## Results for crystals that contain zinc: mean nearest-neighbour distance, Debye temperature, shear modulus and longitudinal speed of sound

Here we have 16 crystals that contain zinc. Their mean nearest-neighbour distance, Debye temperature, shear modulus and longitudinal speed of sound were computed with PBEsol, using Quantum ESPRESSO 7.5.

<table>
<tr><th>crystal</th><th>mean nearest-neighbour distance (Å)</th><th>elastic Debye temperature (K)</th><th>shear modulus (GPa)</th><th>longitudinal speed of sound (km/s)</th></tr>
<tr><td>KZnSb (P4/nmm)</td><td>2.98</td><td>193</td><td>13.94</td><td>3.190</td></tr>
<tr><td>Ba3ZnCd2 (P-3m1)</td><td>3.54</td><td>167</td><td>15.19</td><td>2.815</td></tr>
<tr><td>MgZnSeS (Pmm2)</td><td>2.40</td><td>287</td><td>21.70</td><td>4.935</td></tr>
<tr><td>ZnSiS3 (Cc)</td><td>2.14</td><td>343</td><td>25.06</td><td>4.721</td></tr>
<tr><td>ZnAlSbS (R3m)</td><td>2.41</td><td>296</td><td>28.07</td><td>4.732</td></tr>
<tr><td>Zn4TeSe2S (Pmm2)</td><td>2.40</td><td>273</td><td>28.63</td><td>4.398</td></tr>
<tr><td>ZnBeTe2 (P3m1)</td><td>2.49</td><td>265</td><td>30.05</td><td>4.170</td></tr>
<tr><td>Zn3SeS2 (I-4m2)</td><td>2.34</td><td>323</td><td>32.34</td><td>5.051</td></tr>
<tr><td>Mg2ZnCdO4 (Pm)</td><td>1.99</td><td>391</td><td>34.94</td><td>5.948</td></tr>
<tr><td>Li2ZnCdAs2 (P-4m2)</td><td>2.61</td><td>337</td><td>37.25</td><td>4.567</td></tr>
<tr><td>ZnBeSe2 (P-4m2)</td><td>2.29</td><td>343</td><td>38.32</td><td>4.997</td></tr>
<tr><td>ZnBeS2 (R3m)</td><td>2.15</td><td>469</td><td>45.02</td><td>6.511</td></tr>
<tr><td>ZrZn (CsCl type)</td><td>2.85</td><td>335</td><td>50.43</td><td>5.064</td></tr>
<tr><td>ZnNi3C (Pm-3m)</td><td>2.01</td><td>445</td><td>68.16</td><td>6.184</td></tr>
<tr><td>Zn2C (antifluorite)</td><td>2.22</td><td>513</td><td>84.87</td><td>6.127</td></tr>
<tr><td>ZnGeN2 (R-3m)</td><td>2.08</td><td>587</td><td>101.62</td><td>6.958</td></tr>
</table>

If you compare crystals two at a time, the one with the higher longitudinal speed of sound mostly also has the higher Debye temperature. The tendency does not hold for Zn3SeS2 and ZnSiS3. The longitudinal speed of sound is 5.051 km/s for Zn3SeS2 and 4.721 km/s for ZnSiS3, while the Debye temperature is 323 K and 343 K respectively, so the Debye temperature of Zn3SeS2 is lower. A further counterexample: MgZnSeS has a higher longitudinal speed of sound than Li2ZnCdAs2, 4.935 km/s compared with 4.567 km/s, and still its Debye temperature (287 K) is lower than that of Li2ZnCdAs2 (337 K). The highest Debye temperature in the table belongs to ZnGeN2 (587 K), the lowest to Ba3ZnCd2 (167 K).